We ran PBEsol calculations in VASP for 10 crystals of four elements and report their electronic permittivity, static permittivity, volume per atom and density in the following table.

```
crystal,structure,electronic relative permittivity,static relative permittivity,volume per atom (Å³),density (g/cm³)
K2CdSe2O6,R-3m,3.2,9.90,16.14,4.16
ZnCd2Br4F2,I4/mmm,3.3,15.93,29.34,4.07
SrBiAsO6,P312,4.2,11.63,14.28,6.04
Sr2ZrHfO6,P4/mcc,4.6,41.70,13.59,6.61
Zr2HfTiO8,C222,4.9,21.59,13.38,5.55
Cs2TiAg2Se4,P4_2/mcm,5.7,8.77,29.30,5.32
ScInCu2O4,P2/m,5.7,11.52,13.19,5.52
YAlGaN3,P2_1,5.9,13.19,12.72,4.95
ScAl2Ag3O6,C2/m,6.1,11.90,11.75,6.10
CaTi2PbO6,P4mm,6.4,77.41,12.03,6.06
```

The largest volume per atom belongs to ZnCd2Br4F2, at 29.34 Å³. The smallest belongs to ScAl2Ag3O6, at 11.75 Å³. In most cases, the crystal with the larger volume per atom has the lower electronic permittivity. Against the tendency, the electronic permittivity of Cs2TiAg2Se4 is higher than that of Sr2ZrHfO6 (5.7 against 4.6), even though Cs2TiAg2Se4 has the larger volume per atom (29.30 Å³ against 13.59 Å³). Although the volume per atom of ZnCd2Br4F2 (29.34 Å³) is close to that of Cs2TiAg2Se4 (29.30 Å³), their electronic permittivity differs clearly, 3.3 for ZnCd2Br4F2 and 5.7 for Cs2TiAg2Se4. The 7 crystals that contain oxygen have a mean volume per atom of 13.48 Å³, the others one of 23.79 Å³.